Below are 15 crystals of three elements with their longitudinal speed of sound, density and volume per atom, calculated with rev-vdW-DF2 using CP2K 2026.2.

| crystal | structure | longitudinal speed of sound (km/s) | density (g/cm³) | volume per atom (Å³) |
|---|---|---|---|---|
| BaLiBi | P-6m2 | 3.03 | 5.740 | 34.06 |
| LiIn2Ir | Heusler | 3.89 | 10.218 | 17.42 |
| YAuSn | half-Heusler | 3.97 | 8.840 | 25.33 |
| BaMg2Sb2 | P-3m1 | 4.00 | 4.287 | 33.27 |
| LiIn2Rh | Heusler | 4.11 | 8.121 | 17.35 |
| Mg2AlIn | P2/m | 4.34 | 3.539 | 22.34 |
| Sc2ZnPd | Heusler | 5.02 | 5.988 | 18.14 |
| LiGaS2 | I-42d | 5.05 | 2.888 | 20.24 |
| In2BP3 | I-4m2 | 5.36 | 4.438 | 20.79 |
| ScNiSb | half-Heusler | 5.43 | 6.562 | 19.01 |
| Na4HF3 | Pm-3m | 5.65 | 2.461 | 12.65 |
| Na2HF | P4/mmm | 5.78 | 2.129 | 12.86 |
| GaAlN2 | P-4m2 | 8.42 | 4.627 | 11.19 |
| TiNbN2 | P4/mmm | 8.70 | 6.849 | 10.23 |
| B3AsP2 | Imm2 | 9.62 | 3.769 | 12.43 |

The highest longitudinal speed of sound belongs to B3AsP2 (9.62 km/s), the lowest longitudinal speed of sound to BaLiBi (3.03 km/s). Where the volume per atom is larger, the longitudinal speed of sound is usually lower. Compare Mg2AlIn and LiIn2Ir. The volume per atom is 22.34 Å³ for Mg2AlIn and 17.42 Å³ for LiIn2Ir, so Mg2AlIn has the larger volume per atom. Still, its longitudinal speed of sound of 4.34 km/s is higher than the 3.89 km/s of LiIn2Ir. Averaged over the 4 crystals that contain lithium, the longitudinal speed of sound is 4.02 km/s. For the others it is 6.03 km/s. Compare Na4HF3 and B3AsP2. Their volume per atom is nearly equal, 12.65 Å³ and 12.43 Å³, while their longitudinal speed of sound clearly differs, 5.65 km/s and 9.62 km/s.